# Calculated lattice parameter a and band gap for crystals of space group Pmmm that contain germanium

The table below gives lattice parameter a and band gap for 13 crystals of space group Pmmm that contain germanium, all calculated with PBE using the unnamed plane-wave code.

```
crystal      a (Å)  band gap (eV)
Ge3Pb3Te5S  4.4299          0.000
Cd3Ge3Te5S  4.2132          0.000
Ti2SiGe     3.6659          0.000
Ti3VSi2Ge2  3.5893          0.000
HfWSiGe     3.4303          0.000
ZrHfGe2O8   3.0917          0.955
GeSnO4      3.0806          0.453
ZrHfSiGeO8  3.0387          1.335
SiGe2SnO8   2.9374          1.267
ZrSiGe2O8   2.9373          1.190
HfSiGe2O8   2.9350          1.373
Mn2HgGe     2.8847          0.000
SiGeO4      2.7966          2.621
```

Crystals with a larger band gap mostly have a smaller lattice parameter a, though not in every case. One exception is ZrHfGe2O8: its band gap is larger than that of Mn2HgGe (0.955 eV against 0.000 eV), yet its lattice parameter a is larger (3.0917 Å against 2.8847 Å). The 7 crystals that contain oxygen have a mean band gap of 1.313 eV. The others average 0.000 eV.